Calculated density, lattice parameter a and transverse speed of sound for crystals with the half-Heusler structure

The table below lists the density, lattice parameter a and transverse speed of sound of 14 crystals with the half-Heusler structure, all calculated with PET-OMat-S in UPET 0.3.1.

```
crystal  density (g/cm³)  a (Å)  transverse speed of sound (km/s)
InCuSn              7.48   6.41                               1.6
TmNiP               8.40   5.89                               2.6
MgCuSb              5.75   6.23                               2.5
MnCoAs              7.47   5.52                               2.6
CaCuBi              6.89   6.70                               2.0
TaIrSn             13.52   6.23                               2.3
MnPtAs              9.94   6.01                               1.7
MgCuSn              5.66   6.23                               2.3
VFeSb               7.83   5.79                               2.8
NaZnP               3.42   6.14                               2.2
NbFeP               6.89   5.57                               3.8
MgMnBi              6.66   6.60                               1.1
CeCuBi              8.81   6.78                               1.7
GdNiSb              8.54   6.41                               2.5
```

One trend stands out: when the lattice parameter a is larger, the transverse speed of sound is in most cases lower. Not every pair follows it. Compare GdNiSb and MnPtAs: the lattice parameter a of GdNiSb is 6.41 Å, that of MnPtAs is 6.01 Å, but for the transverse speed of sound we find 2.5 km/s for GdNiSb and 1.7 km/s for MnPtAs, so the transverse speed of sound of GdNiSb is higher.